Calculated density, lattice parameter a and formation energy of crystals of space group P-6m2 that contain sulfur

Using GPAW, the density, lattice parameter a and formation energy of 8 crystals of space group P-6m2 that contain sulfur were calculated with PBE+D3(BJ). The results are set out in the table below.

| crystal | density (g/cm³) | a (Å) | formation energy (eV/atom) |
|---|---|---|---|
| Al4SeS3 | 2.7 | 3.59 | -0.850 |
| ZrTiS4 | 3.7 | 3.43 | -1.361 |
| Nb3MoS8 | 4.8 | 3.26 | -1.129 |
| CdPbS2 | 5.1 | 4.18 | -0.380 |
| VMoSe2S2 | 5.7 | 3.22 | -0.843 |
| NbPtMo2S8 | 5.7 | 3.23 | -0.740 |
| TaSnTe2S2 | 7.4 | 3.31 | -0.554 |
| VWTe2S2 | 7.6 | 3.26 | -0.559 |

Crystals with a higher density mostly have a higher formation energy as well. An exception is VWTe2S2: its density is higher than that of CdPbS2 (7.6 g/cm³ against 5.1 g/cm³), yet its formation energy is lower (-0.559 eV/atom against -0.380 eV/atom).